## Table: formation energy and Fermi velocity of crystals of space group I4mm

The table lists formation energy and Fermi velocity for 8 crystals of space group I4mm, calculated with PBE in GPAW. Unlike the other columns, the mean atomic mass needs no calculation: the formula fixes it.

```
crystal,mean atomic mass (u),formation energy (eV/atom),mean Fermi velocity (×10⁵ m/s)
CoNiPt,104,-0.042,3.11
TiNbMo,79,-0.060,3.10
WMoN2,77,-0.114,3.60
NiCuRh,75,0.073,2.72
NiCuRu,74,0.172,2.72
CrWN2,66,-0.023,3.50
VCoCu,58,-0.002,1.23
AlNiCu,50,-0.340,6.37
```

Of all entries, AlNiCu has the highest Fermi velocity at 6.37 ×10⁵ m/s, while VCoCu has the lowest at 1.23 ×10⁵ m/s. Crystals with a higher formation energy mostly have a lower Fermi velocity. Not every pair follows this. For CrWN2 the formation energy is -0.023 eV/atom, for TiNbMo it is -0.060 eV/atom, yet the Fermi velocity of CrWN2, at 3.50 ×10⁵ m/s, is higher than the 3.10 ×10⁵ m/s of TiNbMo.